The table lists density and lattice parameter a for 9 crystals of space group P-43m that contain tellurium, calculated at the SevenNet-0+D3(BJ) level with SevenNet. The column of mean atomic mass follows directly from each formula.

| crystal | density (g/cm³) | a (Å) | mean atomic mass (u) |
|---|---|---|---|
| Hg4Te3Se | 7.74 | 6.47 | 158.02 |
| Zn3BeTe4 | 5.60 | 5.96 | 89.44 |
| ZnBe3Te4 | 5.40 | 5.70 | 75.35 |
| SrLi3GaTe4 | 4.13 | 6.52 | 76.51 |
| SrLi3InTe4 | 4.13 | 6.66 | 81.52 |
| SrLi3AlTe4 | 3.94 | 6.48 | 71.76 |
| SrLi3ScTe4 | 3.73 | 6.66 | 73.76 |
| Rb3KNa4Te4 | 3.07 | 7.86 | 74.82 |
| RbK3Na4Te4 | 2.87 | 7.75 | 67.09 |

Among these crystals, Hg4Te3Se shows the highest density and RbK3Na4Te4 the lowest, with 7.74 g/cm³ and 2.87 g/cm³. Crystals with a higher mean atomic mass mostly have a higher density as well. Rb3KNa4Te4 and SrLi3AlTe4 run against this trend. The mean atomic mass of Rb3KNa4Te4 is higher (74.82 u against 71.76 u), but its density is lower (3.07 g/cm³ against 3.94 g/cm³). More room per atom (40.499 Å³, against 30.269 Å³ for SrLi3AlTe4) makes Rb3KNa4Te4 the less dense crystal, despite its heavier atoms. Despite similar mean atomic masses, 75.35 u and 74.82 u, the density of ZnBe3Te4 (5.40 g/cm³) differs clearly from that of Rb3KNa4Te4 (3.07 g/cm³).